**Calculated values of outward shift of the neighbours, maximum shift of a host atom and defect formation energy for selenium vacancies**

The table lists the outward shift of the neighbours, maximum shift of a host atom and defect formation energy of 14 selenium vacancies, calculated with SevenNet-l3i5+D3(BJ) in SevenNet.

```
crystal      crystal structure                                       defect  mean outward shift of neighbours (Å)  max. shift of a host atom (Å)  defect formation energy (eV)
Mg3Zn2CdSe6               P3m1   Se vacancy (site 2 of 6), cell of 35 atoms                                -0.469                            0.9                          3.93
Zn6TeSe4S                 P3m1   Se vacancy (site 3 of 4), cell of 35 atoms                                -0.382                            0.8                          3.82
Zn6Te3Se2S                  Pm   Se vacancy (site 1 of 2), cell of 23 atoms                                -0.122                            1.0                          3.50
Hf3TiSe8                  P2/m   Se vacancy (site 2 of 4), cell of 23 atoms                                 0.099                            0.1                          3.29
ZrHf3Se3S5                  Cm   Se vacancy (site 1 of 3), cell of 23 atoms                                 0.118                            0.1                          3.26
ZrSnSe4                  P-3m1  Se vacancy (next to 3 Zr), cell of 23 atoms                                 0.151                            0.2                          3.07
Cd6Se5S                     R3   Se vacancy (site 2 of 3), cell of 23 atoms                                -0.410                            0.8                          2.74
W2Se3S                  Pmn2_1   Se vacancy (site 3 of 3), cell of 23 atoms                                 0.021                            0.1                          2.61
GaInSeS                      –          Se vacancy, sheet, cell of 35 atoms                                 0.382                            0.4                          2.34
GaIn3Se4                  P3m1   Se vacancy (site 2 of 4), cell of 31 atoms                                -0.114                            0.1                          2.01
SiSe2                     Ibam                 Se vacancy, cell of 47 atoms                                -0.042                            0.3                          1.66
Sn2SeS3                   P3m1                 Se vacancy, cell of 23 atoms                                 0.026                            0.1                          1.10
Se                      P3_121                 Se vacancy, cell of 26 atoms                                -0.587                            0.6                          0.87
TeSe                    P3_221                 Se vacancy, cell of 23 atoms                                -1.161                            2.0                          0.28
```

Averaged over the 3 crystals that contain tellurium, the maximum shift of a host atom was 1.3 Å, against 0.3 Å for the rest. In general, the maximum shift of a host atom was smaller where the outward shift of the neighbours was larger. Against this, the Se vacancy in GaInSeS had a larger outward shift of the neighbours than the Se vacancy in W2Se3S (0.382 Å and 0.021 Å), while its maximum shift of a host atom was larger (0.4 Å and 0.1 Å).